Calculated density of states near the Fermi level and mean nearest-neighbour distance of films that contain aluminium

Below are calculated values for 9 films that contain aluminium. The table gives the density of states near the Fermi level and mean nearest-neighbour distance, computed with r2SCAN in the unnamed plane-wave code.

```
crystal,crystal structure,film,DOS within 0.2 eV of the Fermi level (states/eV per atom),mean nearest-neighbour distance (Å)
TiAlBi2O6(11-20),R-3,8.3 Å,0.17,1.9445
TiNbAlC(11-20),P-6m2,7.6 Å,0.54,2.2463
Al2CoIr(110),Heusler,16.5 Å,0.34,2.4872
AlCu(11-20),WC type,13.8 Å,0.23,2.5069
MgAl2Cu(001),Cmcm,3.5 Å,0.71,2.5119
Al4Cu3(100),C2/m,4.4 Å,0.33,2.5627
Al3Cu(010),C2/m,5.6 Å,0.38,2.5872
Ti3Al2Mo(11-20),P-3m1,8.9 Å,0.91,2.6743
TiAl(110),P4/mmm,12.0 Å,0.85,2.7878
```

TiAl(110) has the largest mean nearest-neighbour distance in the table, 2.7878 Å. TiAlBi2O6(11-20) has the smallest, 1.9445 Å. Crystals with a higher density of states near the Fermi level mostly have a larger mean nearest-neighbour distance as well.

Compare TiNbAlC(11-20) with Al4Cu3(100). The density of states near the Fermi level is 0.54 states/eV per atom for TiNbAlC(11-20) and 0.33 states/eV per atom for Al4Cu3(100). The mean nearest-neighbour distance is 2.2463 Å for TiNbAlC(11-20) and 2.5627 Å for Al4Cu3(100), so it is smaller for the crystal with the higher density of states near the Fermi level. MgAl2Cu(001) and Al3Cu(010) form one more exception. The density of states near the Fermi level is higher for MgAl2Cu(001) (0.71 states/eV per atom) than for Al3Cu(010) (0.38 states/eV per atom). The mean nearest-neighbour distance, however, is smaller for MgAl2Cu(001). It is 2.5119 Å, compared with 2.5872 Å for Al3Cu(010).